# Crystals of space group C2/m: band gaps

This table contains band gaps of 11 crystals of space group C2/m. The values come from RPBE calculations run in SIESTA 5.4.2. The crystal structures were relaxed with PBE beforehand. Mean atomic masses are derived from the formulas, not from the calculations.

\begin{tabular}{lrr}
\hline
crystal & band gap (eV) & mean atomic mass (u) \\
\hline
Nb3V2N5 & 0.00 & 45.06 \\
Nb2CN & 0.00 & 52.96 \\
Ba3Cd2As4 & 0.00 & 104.06 \\
Lu6TaNbO14 & 2.87 & 70.35 \\
LiNbO3 & 3.59 & 29.57 \\
ScInO3 & 2.81 & 41.55 \\
ScGaO3 & 3.45 & 32.54 \\
Al3Ag2 & 0.00 & 59.34 \\
ScAlO3 & 4.05 & 23.99 \\
Nb3Cr2N5 & 0.00 & 45.27 \\
Y4PClO4 & 0.87 & 48.60 \\
\hline
\end{tabular}

Going down the group in ScAlO3 4.05 eV, ScGaO3 3.45 eV, ScInO3 2.81 eV, the band gap becomes smaller each time. Where the band gap is larger, the mean atomic mass is usually lower.

Compared with Nb3V2N5, Lu6TaNbO14 has a larger band gap (2.87 eV against 0.00 eV) but a higher mean atomic mass (70.35 u against 45.06 u), contrary to the tendency. The mean band gap is 2.94 eV among the 6 crystals that contain oxygen and 0.00 eV among the rest.